## Maximum shift of a host atom and defect formation energy of point defects in crystals that contain germanium

The table lists maximum shift of a host atom and defect formation energy for 18 point defects in crystals that contain germanium, calculated with PET-OMat-S in UPET.

```
crystal,crystal structure,defect,max. shift of a host atom (Å),defect formation energy (eV)
BaLiAgGeSe4,I-4,"Li interstitial, cell of 33 atoms",2.061,-0.854
Si5Ge9,R3m,"Si-on-Ge antisite (site 7 of 9), cell of 42 atoms",0.043,-0.069
Si7Ge3,C2,"Ge-on-Si antisite (site 3 of 4), cell of 30 atoms",0.043,0.036
GeO2,I-42d,"O vacancy, cell of 23 atoms",0.388,0.549
Si5GeC4,Imm2,"Si vacancy (next to 3 C), cell of 29 atoms",1.968,0.811
Ge2SnTe2Se,P3m1,"Sn vacancy, cell of 23 atoms",0.377,0.825
K3AuGe4,Pmmn,"Au-on-Ge antisite (site 2 of 2), cell of 32 atoms",0.533,0.841
GeAs,I4mm,"As vacancy, cell of 31 atoms",0.572,0.851
PtGe2,Pnnm,"Pt-on-Ge antisite, cell of 24 atoms",0.282,1.611
SiGe3S8,C2,"S vacancy (site 3 of 4), cell of 23 atoms",0.643,1.637
GeSiC2,P-4m2,"C vacancy (next to 4 Ge), cell of 31 atoms",0.021,1.672
SiGe5N8,R-3m,"N vacancy (next to 3 Ge and 1 Si), cell of 27 atoms",0.209,1.705
CoNiGe4,R-3m,"Ge-on-Co antisite, cell of 24 atoms",0.181,2.149
Si2Ge5Sn,P3m1,"Ge vacancy (next to 4 Si), cell of 31 atoms",2.124,2.521
Si4GeSnN8,Pm,"N vacancy (site 3 of 8), cell of 27 atoms",0.465,2.527
Si11Ge5,Pm,"Ge vacancy (site 4 of 5), cell of 31 atoms",0.553,3.405
Si2GeN4,P2_1/m,"N vacancy (site 1 of 4), cell of 27 atoms",0.193,3.840
ZnCdGe2O6,R3,"Zn vacancy, cell of 39 atoms",0.224,5.102
```

Within this set, there is no evident tendency linking maximum shift of a host atom with defect formation energy. Among these crystals, the Ge vacancy in Si2Ge5Sn has the largest maximum shift of a host atom, 2.124 Å, and the C vacancy in GeSiC2 has the smallest, 0.021 Å.

The defects are neutral, and their energies are for atoms exchanged with the pure elements.